The following 6 crystals that contain silicon are shown with minimum direct gap and effective hole mass. The calculations used PBE+D3 and were run in SIESTA. The crystal structures used here were relaxed beforehand with PBEsol. The mean atomic mass is fixed by the formula. It is not an output of the calculations.

```
crystal    structure  mean atomic mass (u)  minimum direct gap (eV)  hole mass (mₑ)
SiGe2SnO8       Immm                  35.0                      1.8           1.349
Mg2SiSnN4        I-4                  31.4                      2.6           1.066
Ge2SiN4       P2_1/m                  32.8                      2.9           1.323
Mg2SiGeN4       P2_1                  25.7                      3.7           1.592
Si3N4         P6_3/m                  20.0                      4.4           0.989
MgSiN2        Pna2_1                  20.1                      4.6           1.394
```

Knowing the effective hole mass of a crystal here says little about its mean atomic mass.